## Density and bulk modulus for crystals of three elements

This page collects calculated density and bulk modulus for 9 crystals of three elements. The calculations used SevenNet-0 as implemented in SevenNet.

| crystal | density (g/cm³) | bulk modulus (GPa) |
|---|---|---|
| Rb2SiF6 (Fm-3m) | 3.27 | 17.64 |
| MgAl2S4 (spinel) | 2.56 | 78.34 |
| Lu3InS4 (Pm-3m) | 7.79 | 79.12 |
| Y3NbO7 (Cmcm) | 5.28 | 133.45 |
| HfTiCu3 (P4mm) | 9.29 | 136.02 |
| CrMoO6 (P4/mmm) | 3.77 | 150.21 |
| Nb6BiSb (Pm-3) | 9.62 | 152.69 |
| VGeO4 (P-42_1m) | 5.17 | 210.42 |
| WMoN2 (Cc) | 12.32 | 366.91 |

WMoN2 has the highest density, at 12.32 g/cm³. MgAl2S4 has the lowest, at 2.56 g/cm³. Sorting by bulk modulus roughly sorts by density too: a higher bulk modulus mostly goes with a higher density. CrMoO6 goes against this tendency. Its bulk modulus is higher than that of Lu3InS4 (150.21 GPa against 79.12 GPa), yet its density is lower (3.77 g/cm³ against 7.79 g/cm³). Similar bulk moduli do not imply similar densities: MgAl2S4 and Lu3InS4 have bulk moduli of 78.34 GPa and 79.12 GPa but densities of 2.56 g/cm³ and 7.79 g/cm³.